The table below gives the Debye temperature, Young's modulus and elastic constant C13 of 16 crystals of space group R32, which I calculated with MACE-MPA-0 in MACE. Calculations of this kind do not show whether all of these crystals can be made, and some of them exist only on paper.

```
crystal,elastic Debye temperature (K),Young's modulus (GPa),C13 (GPa)
LiCuOs2O6,422,178.7,158
TiFeO3,382,82.2,134
AlGaO3,750,298.4,123
YGaO3,470,156.6,112
ScGaO3,591,200.4,112
GaInO3,484,189.5,109
Ta2InCuO6,336,121.8,109
ScIn3O6,457,170.5,104
MgSiO3,893,295.1,102
Pd5Sn,242,102.4,101
HfCdO3,293,98.8,86
ZrCdO3,337,96.2,86
Ga3InB4O12,603,187.2,83
Sc2AlBiO6,370,100.1,81
Sc2PbB2O7,289,47.2,54
LuYS3,271,71.8,51
```

I find the largest value of Debye temperature for MgSiO3, 893 K, and the smallest for Pd5Sn, 242 K. Where the Debye temperature is higher, the Young's modulus tends to be higher too. TiFeO3 and Pd5Sn go against this: TiFeO3 has the higher Debye temperature of the two (382 K against 242 K), yet its Young's modulus is lower (82.2 GPa against 102.4 GPa).